Log entry: longitudinal speed of sound, density and mean nearest-neighbour distance of crystals of space group Fmmm

For 6 crystals of space group Fmmm we now have longitudinal speed of sound, density and mean nearest-neighbour distance, calculated at the SevenNet-l3i5 level in SevenNet. They are all in the table.

| crystal | longitudinal speed of sound (km/s) | density (g/cm³) | mean nearest-neighbour distance (Å) |
|---|---|---|---|
| Al2Cl3F3 | 7.2 | 2.6 | 2.02 |
| Al6NiRh3IrRu | 5.6 | 8.5 | 2.58 |
| TiMo6 | 5.6 | 9.3 | 2.72 |
| MnCu3O4 | 5.3 | 5.5 | 1.98 |
| Ta3Mo2 | 4.2 | 14.1 | 2.75 |
| ThPt2Si2 | 4.1 | 12.4 | 2.60 |

On the whole, crystals with a higher density have a lower longitudinal speed of sound, though not every pair follows this. Compare TiMo6 with MnCu3O4: density is 9.3 g/cm³ and 5.5 g/cm³, longitudinal speed of sound is 5.6 km/s and 5.3 km/s. So TiMo6 has the higher density but the higher longitudinal speed of sound. Al2Cl3F3 comes out with the highest longitudinal speed of sound, 7.2 km/s. The lowest longitudinal speed of sound belongs to ThPt2Si2, at 4.1 km/s.